**Results for crystals that contain tantalum: mean nearest-neighbour distance, density, density of states near the Fermi level and formation energy**

The table below lists the mean nearest-neighbour distance, density, density of states near the Fermi level and formation energy of 11 crystals that contain tantalum, calculated with revPBE in SIESTA.

\begin{tabular}{lrrrrr}
\hline
crystal & structure & mean nearest-neighbour distance (Å) & density (g/cm³) & DOS within 0.2 eV of the Fermi level (states/eV per atom) & formation energy (eV/atom) \\
\hline
TaNb3P4 & Imm2 & 2.553 & 7.48 & 0.23 & -0.9797 \\
TiTaGe4 & F222 & 2.678 & 8.53 & 0.36 & -0.2544 \\
TaNb3C4 & Imm2 & 2.278 & 8.95 & 0.85 & -0.2304 \\
TaNbN2 & P3m1 & 1.992 & 9.39 & 0.25 & -0.8376 \\
ZrTaC2 & R-3m & 2.278 & 10.13 & 0.29 & -0.8581 \\
HfTaO4 & P-4m2 & 2.065 & 10.43 & 0.69 & -2.7536 \\
TaZn2 & cubic Laves & 2.674 & 11.33 & 0.43 & -0.0786 \\
Ta3AlC & Pm-3m & 2.329 & 12.13 & 1.34 & -0.1540 \\
Ta2Nb & CdI2 type & 2.987 & 13.19 & 1.31 & 0.2658 \\
HfTaC2 & R-3m & 2.271 & 13.33 & 0.28 & -0.8774 \\
TaC & rock salt & 2.245 & 14.15 & 0.32 & -0.6821 \\
\hline
\end{tabular}

Crystals with a higher formation energy generally have a higher density of states near the Fermi level as well, although the trend is not without exceptions. The tendency does not hold for TaNbN2 and HfTaO4. The formation energy is −0.8376 eV/atom for TaNbN2 and −2.7536 eV/atom for HfTaO4, while the density of states near the Fermi level is 0.25 states/eV per atom and 0.69 states/eV per atom respectively, so the density of states near the Fermi level of TaNbN2 is lower. A second departure from the trend is found for TaZn2 and TaNb3C4. Although the formation energy of TaZn2 is higher (−0.0786 eV/atom compared with −0.2304 eV/atom), its density of states near the Fermi level is lower, at 0.43 states/eV per atom against 0.85 states/eV per atom for TaNb3C4. Of the crystals listed, Ta3AlC has the highest density of states near the Fermi level (1.34 states/eV per atom) and TaNb3P4 the lowest (0.23 states/eV per atom).